Calculated with LDA in the unnamed plane-wave code: maximum shift of a host atom and defect formation energy of 9 hafnium vacancies.

| crystal | crystal structure | defect | max. shift of a host atom (Å) | defect formation energy (eV) |
|---|---|---|---|---|
| Hf4CN2 | I4/mmm | Hf vacancy (5-fold site), cell of 34 atoms | 0.1 | 4.66 |
| Hf3TaNb2N6 | P3m1 | Hf vacancy (site 3 of 3), cell of 47 atoms | 0.1 | 2.92 |
| ZrHfO4 | P-4m2 | Hf vacancy, +2.4% biaxial strain in the (001) plane, cell of 47 atoms | 0.3 | 16.94 |
| CaHfNi2C2 | P-4m2 | Hf vacancy, cell of 23 atoms | 0.1 | 5.99 |
| HfTa2C3 | Immm | Hf vacancy, cell of 29 atoms | 0.1 | 6.06 |
| Hf3Ni2Si3 | Cmcm | Hf vacancy (16-fold site), cell of 47 atoms | 0.1 | 4.14 |
| Hf5NbC6 | P-3m1 | Hf vacancy (site 3 of 3), cell of 47 atoms | 0.1 | 8.72 |
| Zr2HfTiO8 | I-4 | Hf vacancy, cell of 47 atoms | 0.2 | 17.65 |
| Hf2SiSnO8 | I-4m2 | Hf vacancy (8-fold site), cell of 23 atoms | 0.4 | 18.72 |

Mostly, the maximum shift of a host atom is larger in crystals whose defect formation energy is higher. Against the trend, the Hf vacancy in Zr2HfTiO8 has a higher defect formation energy than the Hf vacancy in ZrHfO4, 17.65 eV against 16.94 eV, and a maximum shift of a host atom that is smaller, 0.2 Å against 0.3 Å. All defects here are neutral, and atoms are exchanged with the pure elements.